### Calculated values: volume per atom, effective electron mass and density of crystals of space group C2/m

For 12 crystals of space group C2/m I calculated volume per atom, effective electron mass and density with r2SCAN. The runs were done in VASP, and the results are in the table. Mean atomic mass comes from the formula alone, not from the calculations.

| crystal | mean atomic mass (u) | volume per atom (Å³) | electron mass (mₑ) | density (g/cm³) |
|---|---|---|---|---|
| Mg3ZnW4N8 | 62 | 9.75 | 0.715 | 10.490 |
| HfMoN2O2 | 56 | 13.81 | 0.792 | 6.703 |
| Sr2HfPbO6 | 66 | 14.17 | 0.405 | 7.700 |
| HfNbO4 | 56 | 13.76 | 1.456 | 6.745 |
| HfCdO3 | 68 | 13.58 | 0.422 | 8.290 |
| ZrTiSn2S8 | 53 | 22.93 | 0.272 | 3.820 |
| HfSn3O8 | 55 | 12.23 | 0.297 | 7.496 |
| NaCu7O4 | 44 | 13.60 | 1.329 | 5.410 |
| MgZn2SnO4 | 42 | 11.78 | 0.659 | 5.953 |
| YScIn2N4 | 52 | 12.86 | 0.222 | 6.770 |
| Sc2AlIn3N6 | 45 | 11.57 | 0.226 | 6.525 |
| Sr2SO5 | 36 | 15.40 | 0.527 | 3.872 |

Knowing the effective electron mass of a crystal here tells you little about its volume per atom.